## Table of elastic constant C44 and elastic constant C33 for crystals of space group I-4m2

The workflow computed elastic constant C44 and elastic constant C33 for 7 crystals of space group I-4m2. It used GFN1-xTB as the method and tblite as the program. The results are collected in the following table.

```
crystal     C44 (GPa)  C33 (GPa)
Si4GeC5         167.4      319.5
Si4PbC5         140.2      283.1
Ga2InAsP2        42.2       99.0
AlGa4SbAs4       33.0       80.5
AlIn4P5          34.3       88.3
Ga5As4P          37.2       87.4
Si4SnC5         142.0      298.3
```

In this table, a higher elastic constant C33 tends to go with a higher elastic constant C44. The tendency has exceptions. The tendency does not hold for every pair. For AlIn4P5, the elastic constant C33 is higher than for Ga5As4P (88.3 GPa and 87.4 GPa), but the elastic constant C44 is lower (34.3 GPa and 37.2 GPa). The elastic constant C33 is highest for Si4GeC5 (319.5 GPa) and lowest for AlGa4SbAs4 (80.5 GPa). The series Si4GeC5 319.5 GPa, Si4SnC5 298.3 GPa, Si4PbC5 283.1 GPa replaces one element by the next one down its group. Each step lowers the elastic constant C33. Consider the 3 crystals that contain carbon. Their elastic constant C33 averages 300.3 GPa. The remaining crystals average 88.8 GPa.